# Formation energy, degree of spin polarisation near the Fermi level and density of states near the Fermi level computed for crystals that contain nickel

This table contains calculated values of formation energy, degree of spin polarisation near the Fermi level and density of states near the Fermi level for 14 crystals that contain nickel. The calculations used PBE and were carried out in SIESTA. Mean atomic mass is listed for reference. It is determined by the formula and not by the calculations.

\begin{tabular}{lrrrrr}
\hline
crystal & structure & formation energy (eV/atom) & degree of spin polarisation (\%) & mean atomic mass (u) & DOS within 0.2 eV of the Fermi level (states/eV per atom) \\
\hline
Ni5Au3 & I4/mmm & 0.169 & 76.01 & 110.55 & 1.52 \\
NiPt & R-3m & -0.053 & 69.28 & 126.89 & 1.51 \\
Ni3Sn & R-3m & 0.395 & 62.50 & 73.70 & 1.47 \\
CoNiRu & P3m1 & 0.158 & 18.80 & 72.90 & 1.42 \\
FeNi2Pt & P-6m2 & -0.020 & 66.18 & 92.08 & 1.06 \\
Co3Ni4Cu3 & P4mm & 0.043 & 55.91 & 60.22 & 1.00 \\
FeNi & R-3m & -0.001 & 63.78 & 57.27 & 0.90 \\
Fe2CoNiB2 & Fmm2 & -0.283 & 41.74 & 41.82 & 0.89 \\
MnFe3Ni4 & I4/mmm & -0.053 & 45.27 & 57.16 & 0.86 \\
FeNi2 & I4/mmm & -0.059 & 59.53 & 57.74 & 0.80 \\
MnCoNiPb & F-43m & 0.259 & 39.36 & 94.94 & 0.76 \\
LiNiO2 & P4/mmm & -1.245 & 32.64 & 24.41 & 0.74 \\
Fe2NiPdB2 & Fmm2 & -0.153 & 34.38 & 49.74 & 0.67 \\
Mn4CoNi2Pt & P4mm & -0.157 & 2.81 & 73.89 & 0.54 \\
\hline
\end{tabular}

Degree of spin polarisation near the Fermi level ranges from 2.81 % for Mn4CoNi2Pt to 76.01 % for Ni5Au3. In general, where the degree of spin polarisation near the Fermi level is higher, the density of states near the Fermi level is higher too. The tendency does not hold for FeNi2 compared with CoNiRu. Although the degree of spin polarisation near the Fermi level of FeNi2 is higher (59.53 % against 18.80 %), its density of states near the Fermi level, 0.80 states/eV per atom, is lower than the 1.42 states/eV per atom of CoNiRu. Mean degree of spin polarisation near the Fermi level: 31.72 % for the 5 crystals that contain cobalt, 56.62 % for the remaining crystals.